The static permittivity, shear modulus and electronic permittivity given here for 10 crystals that contain fluorine were calculated, with LDA as the method and VASP as the code.

| crystal | structure | static relative permittivity | shear modulus (GPa) | electronic relative permittivity |
|---|---|---|---|---|
| LiF | rock salt | 7.8 | 63.1 | 2.1 |
| Sr2CaF6 | P-3m1 | 6.9 | 39.1 | 2.3 |
| NaBiF4 | R-3m | 14.5 | 28.1 | 2.8 |
| CdF2 | fluorite | 7.4 | 36.6 | 2.9 |
| BaCaCl2F2 | P4mm | 10.8 | 26.5 | 3.2 |
| CaClF | P4/nmm | 9.2 | 35.9 | 3.2 |
| AgBiF4 | R-3m | 16.2 | 24.8 | 3.6 |
| Ba2ScGaO4F2 | I4/mmm | 22.9 | 81.0 | 4.1 |
| BaLiTeF | P4/nmm | 10.6 | 24.3 | 4.9 |
| HfNF | half-Heusler | 27.0 | 98.1 | 6.1 |

We see no clear connection between the shear modulus and the static permittivity among these crystals. HfNF has the highest shear modulus in the table, 98.1 GPa, and BaLiTeF the lowest, 24.3 GPa.